### Computed elastic constant C12, transverse speed of sound, longitudinal speed of sound and maximum zone-centre phonon frequency without LO shift for a set of crystals of four elements

For 9 crystals of four elements, the elastic constant C12, transverse speed of sound, longitudinal speed of sound and maximum zone-centre phonon frequency without LO shift were calculated with MACE-MPA-0+D3(BJ) using MACE, and the results are collected in the following table.

```
crystal             C12 (GPa)  transverse speed of sound (km/s)  longitudinal speed of sound (km/s)  max. phonon at Γ, no LO shift (cm⁻¹)
Zn2Be3Cd2Te7 (R3m)      38.21                             1.879                               3.811                                 492.4
BaTiSO2 (P4/mmm)       138.70                             3.610                               6.392                                 359.4
NaCaIn3P4 (P-43m)       43.90                             2.039                               4.474                                 358.6
YAlGa2O6 (R3)          160.87                             3.721                               6.987                                 704.2
ZrGe2SnO6 (R3m)        113.97                             2.753                               5.543                                 714.5
Zn5CdSe2S4 (P3m1)       56.53                             2.328                               4.693                                 335.4
In5SbAs2P2 (I-4m2)      34.62                             2.014                               4.096                                 307.2
LuSc2AlO6 (P-6m2)      167.35                             3.531                               6.909                                 782.3
Be3Cd3Se5S (P3m1)       45.78                             1.449                               3.950                                 568.1
```

The two ends of the range in elastic constant C12 are marked by LuSc2AlO6, with 167.35 GPa, and by In5SbAs2P2, with 34.62 GPa. The elastic constant C12 and the longitudinal speed of sound broadly rise together. Where the elastic constant C12 is higher, the longitudinal speed of sound is usually higher too. Comparing Zn2Be3Cd2Te7 with In5SbAs2P2 shows a departure from the tendency: Zn2Be3Cd2Te7 has the higher elastic constant C12 (38.21 GPa versus 34.62 GPa) but the lower longitudinal speed of sound (3.811 km/s versus 4.096 km/s). The 4 crystals that contain oxygen have a mean elastic constant C12 of 145.22 GPa, while the mean for the remaining crystals is 43.81 GPa.